### Calculated lattice parameter a and formation energy of crystals of the Cu3Au type

Below are 7 crystals of the Cu3Au type with their lattice parameter a and formation energy, as calculated in VASP 6.6.1 with TPSS. The mean atomic mass in the table comes straight from the formula, not from the calculations.

| crystal | a (Å) | formation energy (eV/atom) | mean atomic mass (u) |
|---|---|---|---|
| Al3In | 4.21 | 0.16 | 49 |
| AgPb3 | 4.77 | 0.09 | 182 |
| Al3Ag | 4.05 | 0.04 | 47 |
| Ti3Zn | 3.97 | −0.12 | 52 |
| ZnPt3 | 3.90 | −0.33 | 163 |
| TiNi3 | 3.57 | −0.47 | 56 |
| TiPt3 | 3.93 | −0.86 | 158 |

In terms of formation energy, TiPt3 sits at the low end with −0.86 eV/atom and Al3In at the high end with 0.16 eV/atom. There is a rough trend that the formation energy is higher where the lattice parameter a is larger. The trend breaks for AgPb3 and Al3In. AgPb3 has a lattice parameter a of 4.77 Å and Al3In one of 4.21 Å, yet the formation energy is 0.09 eV/atom for AgPb3 and 0.16 eV/atom for Al3In, so lower for AgPb3.